Calculated shear modulus and Debye temperature for crystals of four elements

The table below gives the shear modulus and Debye temperature of 8 crystals of four elements, calculated with PET-OMAD-S in UPET. A word of caution: whether all of these crystals can be made is not something these calculations reveal. Some exist only on paper.

\begin{tabular}{lrrr}
\hline
crystal & structure & shear modulus (GPa) & elastic Debye temperature (K) \\
\hline
Na2TiWO6 & R3 & 49 & 441.49 \\
Zr8TeSe3N8 & Imm2 & 75 & 451.67 \\
AlGa4In3As8 & Pm & 30 & 275.37 \\
TiCd2SnO6 & R3 & 43 & 372.32 \\
AlGaIn4Sb6 & P3m1 & 21 & 205.75 \\
Al6GaBN8 & P-42m & 124 & 889.26 \\
TaNbRuW & F-43m & 100 & 347.17 \\
MgGeSbAs & I2\_12\_12\_1 & 19 & 229.01 \\
\hline
\end{tabular}

- If we sort the table by Debye temperature, Al6GaBN8 comes out on top with 889.26 K and AlGaIn4Sb6 at the bottom with 205.75 K.
- On the whole, Debye temperature and shear modulus move in the same direction here. Crystals with a higher Debye temperature mostly show a higher shear modulus.
- Na2TiWO6 and TaNbRuW run against this: Na2TiWO6 has the higher Debye temperature (441.49 K against 347.17 K), yet its shear modulus is lower (49 GPa against 100 GPa).